Crystals of space group Pm-3m: density and mean nearest-neighbour distance

We calculated density and mean nearest-neighbour distance for 12 crystals of space group Pm-3m with PW91, using SIESTA. The table gives the results. Mean atomic masses are taken from the formulas, not from the calculations. PW91 usually gives volumes slightly larger than measured, and so densities slightly too low.

\begin{tabular}{lrrr}
\hline
crystal & density (g/cm³) & mean nearest-neighbour distance (Å) & mean atomic mass (u) \\
\hline
Na3ClO & 2.123 & 2.463 & 24.1 \\
Li12Ag3Hg & 3.831 & 2.773 & 38.0 \\
Ca3GeN & 3.073 & 2.608 & 41.4 \\
Ca3GeP & 2.390 & 2.912 & 44.8 \\
SrCd3F8 & 5.545 & 2.399 & 48.1 \\
Sc3InB & 4.214 & 2.535 & 52.1 \\
Sc3SnB & 4.365 & 2.518 & 52.9 \\
Ca3GeAs & 2.694 & 2.970 & 53.6 \\
In & 6.419 & 3.097 & 114.8 \\
Sn & 6.585 & 3.105 & 118.7 \\
Sb & 6.553 & 3.136 & 121.8 \\
Bi & 9.789 & 3.285 & 209.0 \\
\hline
\end{tabular}

Where the mean atomic mass is higher, the density is mostly higher as well. Against this tendency, Ca3GeAs has a higher mean atomic mass than SrCd3F8 (53.6 u against 48.1 u) and still a lower density (2.694 g/cm³ against 5.545 g/cm³). The larger volume per atom of Ca3GeAs, 33.0 Å³ against 14.4 Å³ for SrCd3F8, explains why it is less dense than SrCd3F8 although its atoms are heavier. A further deviation concerns Ca3GeP and Li12Ag3Hg. Although Ca3GeP has the higher mean atomic mass (44.8 u, compared with 38.0 u for Li12Ag3Hg), its density is lower, at 2.390 g/cm³ compared with 3.831 g/cm³ for Li12Ag3Hg. The lower density of Ca3GeP despite its heavier atoms follows from its volume per atom, 31.1 Å³ compared with 16.5 Å³ for Li12Ag3Hg. Averaged over the 3 crystals that contain calcium, the density is 2.719 g/cm³. For the rest it is 5.492 g/cm³.